Distance to the site's neighbours and change in volume per atom in point defects in crystals that contain phosphorus, calculated values

The distance to the site's neighbours and change in volume per atom of 7 point defects in crystals that contain phosphorus are given below. Each value is a calculated result. The calculations used PBE in Quantum ESPRESSO.

\begin{tabular}{lrrrr}
\hline
crystal & crystal structure & defect & mean distance to neighbours (Å) & change in volume (\%) \\
\hline
GaB2P3 & I-4m2 & Si-doped, cell of 30 atoms & 2.04 & 0.124 \\
Ga3As2P & P3m1 & C-doped, cell of 24 atoms & 2.07 & -3.876 \\
Ga3InP4 & P-43m & 12.5\% Si & 2.45 & 0.993 \\
MoP & WC type & 12.5\% Se, −0.8\% biaxial strain in the (0001) plane & 2.52 & 0.899 \\
Ga3SbP2 & P3m1 & 16.7\% Cd & 2.56 & 2.931 \\
Ga2In3As2P3 & Cm & Ge-doped, cell of 30 atoms & 2.56 & 0.723 \\
AlP & I-4m2 & 25\% Pb, −0.8\% biaxial strain in the (001) plane & 2.71 & 7.257 \\
\hline
\end{tabular}

Crystals with a larger change in volume per atom mostly have a larger distance to the site's neighbours as well. This is a tendency, not a strict rule. Compare Ga3InP4 with 12.5% Si with Ge-doped Ga2In3As2P3. The change in volume per atom is larger for Ga3InP4 with 12.5% Si, at 0.993 % against 0.723 %. The distance to the site's neighbours of Ga3InP4 with 12.5% Si, 2.45 Å, is nevertheless smaller than that of Ge-doped Ga2In3As2P3, 2.56 Å.